Table of volume per atom and density for crystals that contain scandium

We ran optB88-vdW calculations in VASP for 13 crystals that contain scandium. The table shows the resulting volume per atom and density. The column with mean atomic mass is not a result of the calculations. It follows directly from the formula.

| crystal | structure | mean atomic mass (u) | volume per atom (Å³) | density (g/cm³) |
|---|---|---|---|---|
| ScCd | CsCl type | 78.68 | 21.78 | 5.999 |
| ScTlS2 | P6_3/mmc | 78.36 | 23.20 | 5.609 |
| ScInHgC2 | P-4m2 | 76.88 | 18.28 | 6.984 |
| ScAg | CsCl type | 76.41 | 19.90 | 6.375 |
| ScInSnC2 | P-4m2 | 60.50 | 20.97 | 4.791 |
| Sr2ScBiO6 | R-3 | 52.52 | 14.12 | 6.174 |
| Sc3Cu | Cu3Au type | 49.60 | 19.97 | 4.125 |
| ScInN2 | R-3m | 46.95 | 12.20 | 6.391 |
| YScGaN3 | P3m1 | 40.93 | 11.90 | 5.712 |
| ScCuSO | Pmm2 | 39.14 | 14.86 | 4.375 |
| ScGaN2 | P4/mmm | 35.67 | 10.75 | 5.512 |
| ScAl3 | Cu3Au type | 31.48 | 17.26 | 3.028 |
| Li2ScRhO4 | P-3m1 | 28.22 | 12.26 | 3.822 |

Compare the volume per atom and mean atomic mass columns. Mostly, where the volume per atom is larger, the mean atomic mass is higher too. Take ScAl3 and ScInN2. The volume per atom of ScAl3 is larger (17.26 Å³ vs. 12.20 Å³), but its mean atomic mass is lower (31.48 u vs. 46.95 u). This goes against the trend. There is a further exception. ScInSnC2 has a larger volume per atom than ScInHgC2, 20.97 Å³ against 18.28 Å³. Its mean atomic mass, however, is lower. The values are 60.50 u for ScInSnC2 and 76.88 u for ScInHgC2. The volume per atom of ScAg is 19.90 Å³. That of Sc3Cu is 19.97 Å³, almost the same. Still, their mean atomic mass values differ clearly: 76.41 u and 49.60 u.